The ionisation energy, band gap and electron affinity below were calculated for 15 films that contain arsenic with LDA, using GPAW. The structures were relaxed beforehand with PBEsol, a different method.

| crystal | crystal structure | film | ionisation energy (eV) | band gap (eV) | electron affinity (eV) |
|---|---|---|---|---|---|
| CdGeAsP(11-20) | R3m | 8.2 Å | 5.20 | 0.407 | 4.8 |
| In2SbAs(11-20) | R3m | 6.7 Å | 4.94 | 0.194 | 4.7 |
| Ga2AsN(11-20) | P3m1 | 5.4 Å | 5.24 | 0.506 | 4.7 |
| Al3AsP2(11-20) | P3m1 | 7.8 Å | 5.78 | 1.183 | 4.6 |
| Ga2In2SbAsN2(11-20) | – | 7 Å, Sb at the surface | 4.61 | 0.172 | 4.4 |
| GaAlAs2(11-20) | – | 8 Å, As at the surface | 5.39 | 1.011 | 4.4 |
| AlGa2As2P(010) | Imm2 | 11.9 Å | 5.25 | 0.920 | 4.3 |
| AlGaSbAs(11-20) | – | 8 Å, Sb at the surface | 4.77 | 0.439 | 4.3 |
| Ga3AsP2(11-20) | P3m1 | 7.8 Å | 5.34 | 1.083 | 4.3 |
| Ga2SbAs(11-20) | R3m | 8.3 Å | 4.93 | 0.711 | 4.2 |
| Ga5Sb3As2(100) | – | 8 Å, As at the surface | 4.89 | 0.695 | 4.2 |
| Al4As3P(10-10) | – | 14 Å, P at the surface | 5.56 | 1.514 | 4.0 |
| Al2Ga2In2Sb3As3(10-10) | – | 7 Å, Sb at the surface | 4.12 | 0.162 | 4.0 |
| GaTlAsP(11-20) | P3m1 | 4.1 Å | 5.49 | 1.606 | 3.9 |
| SrZnCdAs2(11-20) | P3m1 | 8.6 Å | 4.15 | 0.474 | 3.7 |

Crystals with a larger band gap mostly have a higher ionisation energy as well. Not all crystals follow this. Ga5Sb3As2(100) has a larger band gap than CdGeAsP(11-20) (0.695 eV against 0.407 eV) but a lower ionisation energy (4.89 eV against 5.20 eV).